# Crystals that contain aluminium, with calculated density and volume per atom

Values of density and volume per atom for 9 crystals that contain aluminium. They were calculated in the unnamed code with PBE. The mean atomic mass is given for reference. It follows directly from the formula.

```
crystal	mean atomic mass (u)	density (g/cm³)	volume per atom (Å³)
BaAl2Os (R-3m)	95.4	6.43	24.64
Al3Pt (P6/mmm)	69.0	5.45	21.04
Y2AlN3 (P-3m1)	41.1	5.40	12.65
Al2Cu (I4/mcm)	39.2	4.36	14.91
Al3B2As5 (R3m)	47.7	4.05	19.57
AlN (Imm2)	20.5	3.03	11.24
Al3N2 (Pm-3m)	21.8	2.87	12.62
TaAl5 (P4/mmm)	52.6	2.54	34.46
Li2AlO (C2/m)	14.2	1.85	12.73
```

TaAl5 has the largest volume per atom in the table, 34.46 Å³. AlN has the smallest volume per atom, 11.24 Å³. The mean atomic mass follows the volume per atom in most cases. A larger volume per atom tends to mean a higher mean atomic mass. An example that breaks the trend is Li2AlO, whose volume per atom of 12.73 Å³ is larger than the 12.62 Å³ of Al3N2, but whose mean atomic mass of 14.2 u is lower than the 21.8 u of Al3N2.